### Ionisation energy, minimum direct gap and electron affinity for a set of films that contain oxygen

For this exercise I calculated the ionisation energy, minimum direct gap and electron affinity of 11 films that contain oxygen with HSEsol, running the unnamed code, and collected the results in the table below. For the structures themselves I relied on a prior relaxation with r2SCAN.

| crystal | crystal structure | film | ionisation energy (eV) | minimum direct gap (eV) | electron affinity (eV) |
|---|---|---|---|---|---|
| Cs2O(11-20) | R-3m | 6.2 Å | 2.9 | 1.73 | 1.206 |
| MgTiO3(0001) | R-3 | 13.9 Å | 6.8 | 5.27 | 1.556 |
| ThSiO4(110) | I4_1/amd | 10.1 Å | 8.1 | 5.76 | 2.342 |
| TiZnO3(0001) | R-3 | 9.2 Å | 7.5 | 4.96 | 2.591 |
| LiNbO3(001) | C2/c | 19.6 Å | 7.2 | 4.11 | 3.119 |
| MgZnO2(010) | C2/m | 6.0 Å | 5.8 | 2.56 | 3.233 |
| Mg3Zn2CdO6(10-10) | P31m | 10.0 Å | 6.9 | 3.30 | 3.612 |
| TaVO5(010) | P2_1/m | 7.5 Å | 7.8 | 3.28 | 4.622 |
| MgZn4O5(100) | C2/m | 4.3 Å | 5.8 | 1.14 | 4.697 |
| CdO(001) | P4_2/mnm | 7.2 Å | 6.6 | 1.77 | 4.832 |
| NaIO4(001) | I4_1/a | 5.7 Å | 9.6 | 4.36 | 5.196 |

No crystal in the table has a minimum direct gap above that of ThSiO4(110) (5.76 eV) or below that of MgZn4O5(100) (1.14 eV). On the whole, minimum direct gap rises with ionisation energy in this table, though not in every case. Among the exceptions I count TaVO5(010) and MgTiO3(0001). Here the crystal with the higher ionisation energy, TaVO5(010) (7.8 eV against 6.8 eV), has the smaller minimum direct gap (3.28 eV against 5.27 eV). I find MgTiO3(0001) and Mg3Zn2CdO6(10-10) nearly matched in ionisation energy (6.8 eV, 6.9 eV), while their minimum direct gap values (5.27 eV, 3.30 eV) are clearly different.